**Lanthanum-doped crystals: density of states near the Fermi level, change in volume per atom and substitution energy**

Below are the density of states near the Fermi level, change in volume per atom and substitution energy of 8 lanthanum-doped crystals, all calculated in the unnamed plane-wave code at the PBEsol level.

\begin{tabular}{lrrrrr}
\hline
crystal & crystal structure & defect & DOS within 0.4 eV of the Fermi level (states/eV per atom) & change in volume (\%) & substitution energy (eV) \\
\hline
YB4 & P4/mbm & La-doped, cell of 40 atoms & 0.12 & 1.291 & 0.28 \\
YNi & Pnma & La-doped, cell of 32 atoms & 0.74 & 0.627 & 0.35 \\
ThCu2Si2 & I4/mmm & La-doped, cell of 25 atoms & 0.28 & 0.447 & -0.13 \\
ThWB4 & Cmmm & La-doped, cell of 24 atoms & 0.28 & 0.332 & 0.51 \\
Th5Bi3 & P6\_3/mcm & La-doped, cell of 32 atoms & 1.22 & 0.045 & -0.49 \\
SrPt2Si & P6\_222 & La-doped, cell of 36 atoms & 0.40 & -0.020 & -0.59 \\
Ba2Nb5O9 & P4/mmm & La-doped, cell of 32 atoms & 0.26 & -0.673 & 0.47 \\
AcN & wurtzite & La-doped, cell of 36 atoms & 0.10 & -0.697 & -0.39 \\
\hline
\end{tabular}

Sorting by substitution energy gives no clear order in density of states near the Fermi level. All defects are neutral. Energies refer to exchange of atoms with the pure elements.